For 6 films with (10-10) faces that contain tellurium, the ionisation energy, minimum direct gap and surface energy were calculated with r2SCAN, using GPAW. The results are gathered in the table below.

```
crystal          crystal structure    film  ionisation energy (eV)  minimum direct gap (eV)  surface energy (J/m²)
Cd3TeSe2(10-10)             P6_3mc   7.6 Å                   5.584                    1.451                   0.27
CdTe(10-10)               wurtzite   7.9 Å                   5.555                    1.788                   0.24
ZnTe(10-10)                 P6_3mc  11.1 Å                   5.360                    1.760                   0.38
HgTe(10-10)               wurtzite   4.0 Å                   5.233                    1.221                   0.13
Pb6Te5Se(10-10)              P-3m1  11.7 Å                   4.780                    0.711                   0.37
MgTe(10-10)                 P6_422  14.2 Å                   5.970                    2.189                   0.42
```

There is a tendency in the table for the ionisation energy to be higher where the minimum direct gap is larger. CdTe(10-10) and Cd3TeSe2(10-10) are one example that goes against this tendency. CdTe(10-10) has the larger minimum direct gap (1.788 eV against 1.451 eV), but its ionisation energy is lower: 5.555 eV against 5.584 eV. The minimum direct gap ranges from 0.711 eV for Pb6Te5Se(10-10) to 2.189 eV for MgTe(10-10).